The maximum atomic spin moment, volume per atom and band gap on the k-point mesh of crystals that contain boron, as calculated

Here are 18 crystals that contain boron with their maximum atomic spin moment, volume per atom and band gap on the k-point mesh, calculated with PBE+U using VASP. A gap below 0.1 eV counts as zero. The average atomic mass column needs no calculation beyond the formula itself.

| crystal | structure | mean atomic mass (u) | max. spin moment of an atom (μB) | volume per atom (Å³) | gap on the k-point mesh (eV) |
|---|---|---|---|---|---|
| GdB3O6 | C2/c | 28.6 | 6.84 | 10.2 | 5.3 |
| Li6FeB4O10 | P-1 | 14.3 | 3.75 | 9.8 | 3.9 |
| CsCoB3F12 | Cm | 26.6 | 2.82 | 15.4 | 3.7 |
| Li6MnB4O10 | P-1 | 14.3 | 4.63 | 9.9 | 3.6 |
| Fe5B3O9F | Cm | 26.4 | 3.76 | 10.7 | 2.6 |
| V4B6O15 | R3 | 20.3 | 1.89 | 11.7 | 2.2 |
| SrCo2B2O7 | C2 | 28.3 | 2.96 | 14.9 | 1.7 |
| MgVB2O6 | P-1 | 19.3 | 1.03 | 9.3 | 1.7 |
| CaNi2B2O7 | R-3c | 24.3 | 2.06 | 13.9 | 1.5 |
| VPbBO4 | Cmce | 47.6 | 1.91 | 12.2 | 1.4 |
| Eu2Ni4PtB3 | P4/mbm | 76.6 | 6.68 | 15.4 | 0.0 |
| Ba3Mn3B2O12 | P-62m | 39.5 | 3.24 | 12.6 | 0.0 |
| Eu2CoB10 | Pbam | 36.2 | 6.61 | 10.4 | 0.0 |
| Gd2FeRh5B2 | P4/mbm | 90.7 | 6.92 | 14.6 | 0.0 |
| Ca2Eu2Ni3B5 | C2/m | 51.2 | 6.66 | 18.5 | 0.0 |
| EuTiB3 | P2_1/m | 46.5 | 6.73 | 12.3 | 0.0 |
| Gd3Fe11B4 | P6/mmm | 62.7 | 7.06 | 12.6 | 0.0 |
| Gd2FeB4 | Ibam | 59.1 | 6.92 | 15.5 | 0.0 |

Gd3Fe11B4 has the largest maximum atomic spin moment in the table, at 7.06 μB, and MgVB2O6 the smallest, at 1.03 μB. On the whole, the mean atomic mass rises with the maximum atomic spin moment in this table.

Against this, Li6MnB4O10 has a larger maximum atomic spin moment than VPbBO4 (4.63 μB against 1.91 μB), while its mean atomic mass is lower: 14.3 u against 47.6 u. A mean maximum atomic spin moment of 1.61 μB holds for the 3 crystals that contain vanadium, compared with 5.18 μB for the others. Take GdB3O6 and Gd2FeRh5B2. Their maximum atomic spin moment is almost equal (6.84 μB against 6.92 μB), while their mean atomic mass differs clearly (28.6 u against 90.7 u). Whether all of these crystals can be made is not something these calculations tell us. Some are known only on paper.